# Calculated minimum direct gap, ionisation energy and electron affinity for films that contain titanium

For 7 films that contain titanium, the minimum direct gap, ionisation energy and electron affinity were calculated with r2SCAN, using the unnamed code. The results are given in the following table. Structural relaxation had been carried out earlier with PBE, not with the method of these calculations.

| crystal | crystal structure | film | minimum direct gap (eV) | ionisation energy (eV) | electron affinity (eV) |
|---|---|---|---|---|---|
| TiGe(0001) | P6_3/mmc | 7.6 Å | 0.6 | 4.8 | 4.439 |
| MgTiO3(11-20) | R-3 | 5.1 Å | 3.6 | 7.1 | 3.563 |
| TiWO5(100) | Pmn2_1 | 9.5 Å | 1.9 | 6.9 | 5.389 |
| CaTiTeO2(11-20) | P3m1 | 7.3 Å | 1.2 | 4.3 | 3.281 |
| SrCaTi2O6(100) | I-42m | 8.2 Å | 2.8 | 6.4 | 3.590 |
| SrTiO3(100) | I4/mcm | 8.3 Å | 2.8 | 6.4 | 3.605 |
| TiNbO4(100) | P-42_1m | 9.5 Å | 0.4 | 4.9 | 4.608 |

A higher ionisation energy mostly goes together with a larger minimum direct gap in this table. One departure from this concerns TiNbO4(100) and CaTiTeO2(11-20). Although the ionisation energy of TiNbO4(100) is higher, at 4.9 eV against 4.3 eV, its minimum direct gap is smaller, at 0.4 eV against 1.2 eV. Of all entries, MgTiO3(11-20) has the largest minimum direct gap (3.6 eV) and TiNbO4(100) the smallest (0.4 eV).